The defect formation energy, gap between filled and empty levels and maximum shift of a host atom given here for 10 point defects in crystals that contain cadmium were obtained by calculation, using LDA as implemented in SIESTA 5.4.2.

```
crystal,crystal structure,defect,defect formation energy (eV),gap between filled and empty levels (eV),max. shift of a host atom (Å)
Zn5CdTe3S3,P3m1,"Te-on-S antisite (site 3 of 3), cell of 36 atoms",1.011,0.00,0.254
Mg3Cd3Te2S4,Pm,"Cd-on-Mg antisite (site 1 of 3), cell of 48 atoms",1.516,1.03,0.073
Cd2HgTe3,I-4m2,"Hg vacancy, cell of 29 atoms",1.835,0.00,0.397
Cd2AsPSe6,–,"Se-on-Cd antisite (site 2 of 2), sheet, cell of 30 atoms",2.636,0.47,0.649
ZnCd3Se4,P-43m,"Se vacancy, cell of 31 atoms",2.698,1.41,0.690
MgZnCdTe3,P3m1,"Te vacancy (next to 1 Cd and 3 Zn), cell of 23 atoms",2.904,1.26,1.144
Cd5Te2SeS2,R3m,"S vacancy (site 1 of 2), cell of 29 atoms",3.331,0.26,0.757
CdZnS2,R3m,"S vacancy (next to 1 Cd and 3 Zn), cell of 27 atoms",3.788,1.94,1.058
MgCd2S3,P3m1,"S vacancy (next to 1 Cd and 3 Mg), cell of 23 atoms",3.871,1.73,0.782
Mg2ZnCdO4,P3m1,"Zn vacancy, cell of 31 atoms",6.586,0.00,0.198
```

Of all crystals in the table, the Te vacancy in MgZnCdTe3 has the largest maximum shift of a host atom (1.144 Å) and the Cd-on-Mg antisite in Mg3Cd3Te2S4 the smallest (0.073 Å). Crystals with a larger gap between filled and empty levels mostly have a larger maximum shift of a host atom as well, though not in every case. Compare the Cd-on-Mg antisite in Mg3Cd3Te2S4 with the Hg vacancy in Cd2HgTe3. Although the Cd-on-Mg antisite in Mg3Cd3Te2S4 has the larger gap between filled and empty levels (1.03 eV, against 0.00 eV for the Hg vacancy in Cd2HgTe3), its maximum shift of a host atom of 0.073 Å is smaller than the 0.397 Å of the Hg vacancy in Cd2HgTe3.